For 11 films that contain copper, work function and density of states near the Fermi level were calculated with PBE in Quantum ESPRESSO and are tabulated below.

| crystal | crystal structure | film | work function (eV) | DOS within 0.2 eV of the Fermi level (states/eV per atom) |
|---|---|---|---|---|
| CuPd2(110) | – | 8 Å, Cu at the surface | 4.8 | 1.4 |
| NiCu(11-20) | R-3m | 6.3 Å | 4.5 | 1.1 |
| Ti5Cu2Si3(010) | – | 9 Å, Cu at the surface | 4.1 | 1.0 |
| Fe2NiCu(110) | P4/mmm | 3.6 Å | 4.5 | 1.0 |
| La2InCu2(101) | P4/mbm | 7.1 Å | 2.9 | 0.9 |
| MgTiCu2(110) | P4/mmm | 6.6 Å | 4.0 | 0.9 |
| TiCu(100) | P4/nmm | 9.4 Å | 3.6 | 0.9 |
| CuSe2(010) | Pnnm | 15.6 Å | 5.0 | 0.6 |
| TiAl4Cu(100) | P4/nmm | 8.1 Å | 3.7 | 0.5 |
| ZnCu(110) | – | 8 Å, Cu at the surface | 4.6 | 0.4 |
| InCuAuSn(10-10) | – | 8 Å, In at the surface | 3.9 | 0.4 |

The work function and the density of states near the Fermi level show no clear relation in this table.